# Crystals of space group C2: band gap and maximum atomic spin moment

We consider here 6 crystals of space group C2, whose band gap and maximum atomic spin moment were computed with PBEsol in GPAW 26.7.0 and are listed in the table that follows. The calculations start from structures that had been relaxed with PBE. The mean atomic mass depends only on the formula and is therefore not a calculated quantity.

```json
[
  {"crystal": "K2FeCoSe4", "mean atomic mass (u)": 63.6, "band gap (eV)": 0.00, "max. spin moment of an atom (μB)": 2.68},
  {"crystal": "CoCu2SnSe4", "mean atomic mass (u)": 77.6, "band gap (eV)": 0.00, "max. spin moment of an atom (μB)": 2.01},
  {"crystal": "NaFeP2S7", "mean atomic mass (u)": 33.2, "band gap (eV)": 0.00, "max. spin moment of an atom (μB)": 0.92},
  {"crystal": "NaCrP2S7", "mean atomic mass (u)": 32.9, "band gap (eV)": 1.08, "max. spin moment of an atom (μB)": 2.64},
  {"crystal": "LiFeAs2O7", "mean atomic mass (u)": 29.5, "band gap (eV)": 0.62, "max. spin moment of an atom (μB)": 3.98},
  {"crystal": "AlFeN2O8", "mean atomic mass (u)": 19.9, "band gap (eV)": 0.45, "max. spin moment of an atom (μB)": 3.84}
]
```

The band gap and the mean atomic mass broadly move in opposite directions: where the one is larger, the other is usually lower. Compare NaCrP2S7 with AlFeN2O8: the band gap is larger for NaCrP2S7 (1.08 eV, against 0.45 eV), whereas the mean atomic mass is higher (32.9 u, against 19.9 u). It should be borne in mind that such calculations say nothing about whether every one of these crystals can be synthesised. Some are purely hypothetical.